Each row of the table is one of 7 point defects in crystals that contain magnesium. The gap between filled and empty levels, defect formation energy and maximum shift of a host atom are given for each. The calculations used r2SCAN and were run in VASP.

| crystal | crystal structure | defect | gap between filled and empty levels (eV) | defect formation energy (eV) | max. shift of a host atom (Å) |
|---|---|---|---|---|---|
| MgH2 | Pbcn | Li interstitial, cell of 25 atoms | 0.00 | 1.65 | 0.25 |
| Mg2Si | antifluorite | Cu interstitial, cell of 25 atoms | 0.00 | 1.05 | 0.03 |
| MgHgTe2 | R3m | Hg interstitial, cell of 29 atoms | 0.53 | 1.24 | 0.27 |
| Mg2ZnCd2Te5 | Cm | Te vacancy (next to 1 Cd, 2 Mg and 1 Zn), cell of 29 atoms | 2.03 | 3.31 | 1.24 |
| KMgBi | P4/nmm | O interstitial, cell of 25 atoms | 1.06 | −2.64 | 0.43 |
| MgZn2Cd3O6 | P3m1 | O vacancy (site 5 of 6), cell of 35 atoms | 0.86 | 2.16 | 0.31 |
| Mg4CdS5 | R3m | S vacancy (site 4 of 5), cell of 29 atoms | 2.75 | 4.04 | 0.80 |

The mean gap between filled and empty levels is 1.88 eV for the 3 crystals that contain cadmium. It is 0.40 eV for the others in the table. The gap between filled and empty levels and the maximum shift of a host atom tend to rise together in this table. A crystal with a larger gap between filled and empty levels will most often have a larger maximum shift of a host atom. A few may break the pattern. Here is a case that breaks the rule. The S vacancy in Mg4CdS5 has a gap between filled and empty levels of 2.75 eV, the Te vacancy in Mg2ZnCd2Te5 one of 2.03 eV. So the gap between filled and empty levels is larger for the S vacancy in Mg4CdS5. Its maximum shift of a host atom is 0.80 Å, though, and that is smaller than 1.24 Å for the Te vacancy in Mg2ZnCd2Te5.

These are neutral defects. Their energies are given for atoms exchanged with the pure elements.